### Minimum direct gap, electron affinity and ionisation energy calculated for films that contain magnesium

Listed below are 6 films that contain magnesium together with their minimum direct gap, electron affinity and ionisation energy. Each value comes from a calculation with MS2 in VASP 6.6.1. All calculations used structures that had been relaxed beforehand with r2SCAN.

| crystal | crystal structure | film | minimum direct gap (eV) | electron affinity (eV) | ionisation energy (eV) |
|---|---|---|---|---|---|
| MgSb2O6(100) | P4_2/mnm | 4.7 Å | 2.172 | 6.111 | 8.275 |
| MgPbSeS(11-20) | P-6m2 | 9.9 Å | 1.234 | 4.002 | 5.236 |
| MgCdSeS(11-20) | P3m1 | 12.5 Å | 2.267 | 3.772 | 6.039 |
| MgTe(10-10) | P6_422 | 10.3 Å | 2.274 | 3.558 | 5.808 |
| MgZnTe2(11-20) | R3m | 8.8 Å | 2.440 | 3.259 | 5.699 |
| MgO(10-10) | wurtzite | 11.4 Å | 3.271 | 2.349 | 5.467 |

The electron affinity and the minimum direct gap mostly move in opposite directions. A crystal with a larger electron affinity usually has a smaller minimum direct gap. Comparing MgSb2O6(100) with MgPbSeS(11-20) shows an exception. The electron affinity of MgSb2O6(100) is larger (6.111 eV against 4.002 eV), while its minimum direct gap is larger (2.172 eV against 1.234 eV). At the upper end of the minimum direct gap values is MgO(10-10), with 3.271 eV. At the lower end is MgPbSeS(11-20), with 1.234 eV.